Crystals of space group P1: calculated density, band gap, formation energy and volume per atom

For 16 crystals of space group P1, we calculated the density, band gap, formation energy and volume per atom with PBEsol, using VASP. The results are given below.

```
crystal        density (g/cm³)  band gap (eV)  formation energy (eV/atom)  volume per atom (Å³)
InCuTeS                    5.6           0.00                      -0.318                24.852
BaSr3Sn4O8                 5.9           1.55                      -2.104                17.628
TaNbV2O10                  4.9           1.60                      -2.565                12.905
Pt3Te2Se2S2                9.7           0.00                      -0.387                20.289
ZrNb2Si3O12                3.2           0.66                      -2.755                15.823
Al2CdTe2Se2                4.8           0.44                      -0.538                28.401
AuPtGe7Sn                  9.0           0.00                      -0.054                18.826
Cs2BiSbO4                  5.8           2.17                      -1.493                23.669
CdHg4Te4Se                 7.5           0.00                      -0.204                33.310
Cd4AsPCl2                  4.7           0.29                      -0.367                27.891
TiSiSnO6                   3.7           3.30                      -2.445                14.659
Ga6AsP3N2                  5.0           1.43                      -0.363                16.993
Mg4ZrSi2SnN8               4.0           2.54                      -1.095                12.269
ZnCu2GeS4                  4.5           0.33                      -0.480                18.217
Mg2Ag4Ge2Te7S              5.4           0.00                      -0.240                29.644
MnReSb8                    7.9           0.00                       0.145                25.596
```

Of the crystals in the table, MnReSb8 has the highest formation energy (0.145 eV/atom) and ZrNb2Si3O12 the lowest formation energy (-2.755 eV/atom). A larger band gap is, in most cases, accompanied by a lower formation energy. The trend does not hold for Mg4ZrSi2SnN8 and ZrNb2Si3O12. Although the band gap of Mg4ZrSi2SnN8 is larger (2.54 eV compared with 0.66 eV), its formation energy is higher, at -1.095 eV/atom against -2.755 eV/atom.